**Crystals with the zinc-blende structure: densities**

For 11 crystals with the zinc-blende structure, the table gives the densities as obtained from BLYP+D4 calculations carried out with VASP. The mean atomic mass is simply obtained from the formula, whereas the other values come from the calculations.

| crystal | mean atomic mass (u) | density (g/cm³) |
|---|---|---|
| ZnSe | 72.2 | 5.19 |
| InAs | 94.9 | 5.40 |
| CdS | 72.2 | 4.67 |
| AlHg | 113.8 | 6.66 |
| GaP | 50.3 | 4.14 |
| BeTe | 68.3 | 5.13 |
| HgS | 116.3 | 7.18 |
| HgTe | 164.1 | 7.52 |
| CdTe | 120.0 | 5.64 |
| BAs | 42.9 | 5.23 |
| HgSe | 139.8 | 7.60 |

The highest density in the table belongs to HgSe (7.60 g/cm³), the lowest to GaP (4.14 g/cm³). If the crystals are compared in pairs, the one with the higher mean atomic mass mostly has the higher density too. CdS and BAs show that the rule can fail. The mean atomic mass is higher for CdS (72.2 u) than for BAs (42.9 u), whereas the density is lower for CdS (4.67 g/cm³) than for BAs (5.23 g/cm³). We find CdS to be less dense than BAs even though its atoms are heavier. Each atom of CdS occupies more room (25.68 Å³ against 13.60 Å³), and since density is the mean atomic mass over the volume per atom, this is enough to explain the result. The series HgS 7.18 g/cm³, HgSe 7.60 g/cm³, HgTe 7.52 g/cm³ replaces a single element by the next one down its group, yet the density does not move steadily up or down.